Results for crystals of three elements: minimum direct gaps

Listed below are the minimum direct gaps of 9 crystals of three elements. The numbers come from calculations with HSE06 as the method and VASP as the code. The structures used here had been relaxed beforehand with a different method, PBEsol. Unlike the other columns, the mean atomic mass needs no calculation. It is fixed by the chemical formula.

```
crystal  structure  mean atomic mass (u)  minimum direct gap (eV)
TiSi3C4      P-4m2                 22.52                     2.23
RbAgI2       P-3m1                111.78                     3.50
TaAl3O7     C222_1                 33.99                     4.56
SrClF     P6_3/mmc                 47.36                     7.12
ScNO4     I4_1/amd                 20.49                     5.47
Si4GeC3     P6_3mc                 27.63                     0.64
AlTlO2       Fd-3m                 65.84                     3.72
AlIn2P3       P3m1                 58.26                     2.10
GaIn7N8       P3m1                 61.59                     0.85
```

The largest minimum direct gap in this set belongs to SrClF (7.12 eV) and the smallest to Si4GeC3 (0.64 eV). The mean atomic mass and the minimum direct gap show no clear relation in this table. Averaged over the 3 crystals that contain oxygen, the minimum direct gap is 4.58 eV, and over the remaining ones it is 2.74 eV.